Values of density, volume per atom and minimum direct gap for 14 crystals of three elements are given below. They were calculated with the unnamed code at the r2SCAN+rVV10+SOC level. The mean atomic mass needs no calculation. It is fixed by the formula.

| crystal | mean atomic mass (u) | density (g/cm³) | volume per atom (Å³) | minimum direct gap (eV) |
|---|---|---|---|---|
| AlGa2N3 (Imm2) | 34.74 | 5.25 | 10.99 | 2.96 |
| SrTiO3 (P4mm) | 36.70 | 5.15 | 11.84 | 2.63 |
| TiGeO3 (P4mm) | 33.70 | 4.54 | 12.34 | 2.93 |
| PbTiO3 (P4mm) | 60.61 | 7.91 | 12.72 | 2.66 |
| BaTiO3 (P4mm) | 46.64 | 6.05 | 12.80 | 2.59 |
| RbAsF6 (R-3) | 34.30 | 3.98 | 14.31 | 6.70 |
| TlAsF6 (R-3) | 49.16 | 5.67 | 14.41 | 5.23 |
| PbSb2O6 (P-31m) | 60.75 | 6.96 | 14.50 | 2.82 |
| CsAsF6 (R-3) | 40.23 | 4.16 | 16.08 | 6.86 |
| CaTiF6 (Fm-3m) | 25.24 | 2.42 | 17.34 | 5.38 |
| Sn3TeSe5 (R3) | 97.62 | 5.90 | 27.48 | 0.73 |
| ZnSnSe2 (P-6m2) | 85.51 | 4.67 | 30.38 | 0.66 |
| Cd2TeSe (P3m1) | 107.85 | 5.70 | 31.42 | 0.39 |
| Bi2Te2S (R-3m) | 141.04 | 7.39 | 31.69 | 0.33 |

In most cases, the crystal with the higher density also has the higher mean atomic mass. PbTiO3 and Cd2TeSe go against this tendency. PbTiO3 has the higher density of the two (7.91 g/cm³ against 5.70 g/cm³). Yet its mean atomic mass is lower: 60.61 u against 107.85 u. Cd2TeSe has the heavier atoms, yet it is less dense than PbTiO3. Its atoms take up more room: 31.42 Å³ per atom against 12.72 Å³. Density is the mean atomic mass divided by the volume per atom, so the larger volume outweighs the heavier atoms.